Calculated degree of spin polarisation near the Fermi level and maximum atomic spin moment for crystals of two elements

We have now calculated the degree of spin polarisation near the Fermi level and maximum atomic spin moment for 9 crystals of two elements, using LDA in SIESTA 5.4.2, and the results are collected in the table. All geometries come from an earlier relaxation with PBE. Unlike the other columns, the mean atomic mass comes straight from the formula rather than from the calculations.

| crystal | structure | mean atomic mass (u) | degree of spin polarisation (%) | max. spin moment of an atom (μB) |
|---|---|---|---|---|
| Fe2Co5 | C2/m | 58.1 | 57.25 | 2.5 |
| CoMo | P4/mmm | 77.4 | 38.26 | 1.7 |
| Ni3Pt5 | Cmm2 | 143.9 | 41.39 | 0.7 |
| NiPd | CsCl type | 82.6 | 53.68 | 0.7 |
| MnB | Pnma | 32.9 | 29.56 | 1.8 |
| CrO2 | P4_2/mnm | 28.0 | 99.90 | 2.0 |
| AlCo | R-3m | 43.0 | 39.33 | 1.2 |
| Ni3Pt | C2/c | 92.8 | 71.84 | 0.7 |
| Ni2Cu | CdI2 type | 60.3 | 68.49 | 0.4 |

We see no clear relation between the degree of spin polarisation near the Fermi level and the maximum atomic spin moment in this table. At the top end of the degree of spin polarisation near the Fermi level column is CrO2 (99.90 %), and at the bottom end is MnB (29.56 %).